### Crystals of two elements: volume per atom and density

The table lists the volume per atom and density of 15 crystals of two elements, calculated with r2SCAN+D3(BJ) in VASP. The mean atomic mass is not a result of the calculations but follows from the formula.

| crystal | volume per atom (Å³) | density (g/cm³) | mean atomic mass (u) |
|---|---|---|---|
| PtSe (zinc blende) | 22.1 | 10.27 | 137 |
| GaTl (rock salt) | 24.9 | 9.15 | 137 |
| TlB (zinc blende) | 19.9 | 8.99 | 108 |
| GdCd (CsCl type) | 25.9 | 8.64 | 135 |
| BiSb (R3m) | 33.0 | 8.32 | 165 |
| Bi2Se3 (R-3m) | 28.4 | 7.66 | 131 |
| MoSe2 (P6_3/mmc) | 20.5 | 6.86 | 85 |
| CdS (wurtzite) | 25.1 | 4.77 | 72 |
| TiAl (WC type) | 16.2 | 3.83 | 37 |
| MgO (WC type) | 9.4 | 3.54 | 20 |
| SiF (R-3m) | 11.4 | 3.41 | 24 |
| GaF (zinc blende) | 22.1 | 3.33 | 44 |
| NaCr (CsCl type) | 24.1 | 2.59 | 37 |
| BaNa (CsCl type) | 52.7 | 2.52 | 80 |
| Si16C (P1) | 18.8 | 2.39 | 27 |

The density ranges from 2.39 g/cm³ for Si16C to 10.27 g/cm³ for PtSe. Crystals with a higher density mostly have a higher mean atomic mass as well. Compare MgO with BaNa: MgO has the higher density (3.54 g/cm³ versus 2.52 g/cm³) but the lower mean atomic mass (20 u versus 80 u). The volume per atom explains the result. For BaNa it is 52.7 Å³, for MgO only 9.4 Å³. This difference more than makes up for the heavier atoms of BaNa, so BaNa has the lower density. The tendency fails again for TlB against BiSb. With 8.99 g/cm³, TlB has a higher density than BiSb with 8.32 g/cm³, while its mean atomic mass, 108 u, is lower than the 165 u of BiSb. BiSb has heavier atoms than TlB, yet it is less dense. The reason is the larger volume per atom of BiSb, 33.0 Å³ compared with 19.9 Å³, and density is mass per volume. The 3 crystals that contain selenium have a mean density of 8.26 g/cm³, the others one of 5.12 g/cm³.